Calculated density and mean nearest-neighbour distance of crystals that contain oxygen

Using PET-OMat-S as implemented in UPET, we obtain the density and mean nearest-neighbour distance of 17 crystals that contain oxygen, shown in the table. Unlike the other columns, the mean atomic mass comes directly from the formula rather than from the calculations.

```
crystal	structure	density (g/cm³)	mean nearest-neighbour distance (Å)	mean atomic mass (u)
Au8SO3	P-42m	11.711	2.0921	137.98
HfSnO4	P2_1/m	8.351	2.0533	60.20
ZrHf2NbO8	Pmm2	8.254	2.0733	55.76
HfGeO4	P-4m2	8.016	1.9500	52.52
HfVO4	Cmmm	7.041	1.9841	48.90
Sr2CoIrO6	I4/m	6.870	2.0917	52.24
Ba2ZnMoO6	Fm-3m	6.385	2.1566	53.20
NbVO4	P2_1/c	5.389	2.0276	34.64
ScTiSb2O6	Pmm2	5.089	1.9897	43.23
WSiO5	Pm	4.903	1.7540	41.70
Mg2SnO4	Pbam	4.756	2.0556	33.05
AlFe2O4	spinel	4.628	1.8911	28.95
Al2Ga2SiO8	C2/m	4.380	1.8312	26.88
LiGaAs2O7	C2	4.309	1.7629	30.77
CaSiO3	cubic perovskite	4.109	1.9531	23.23
CsClO3	R3m	3.350	1.8707	43.27
CrSeO6	Pmma	2.956	1.6996	28.37
```

The data show a broad trend in which the mean nearest-neighbour distance is larger where the density is higher. HfGeO4 departs from this trend: its density is higher than that of Mg2SnO4 (8.016 g/cm³ against 4.756 g/cm³), yet its mean nearest-neighbour distance is smaller (1.9500 Å against 2.0556 Å). Of all crystals listed, Ba2ZnMoO6 shows the largest mean nearest-neighbour distance, at 2.1566 Å, while CrSeO6 shows the smallest, at 1.6996 Å.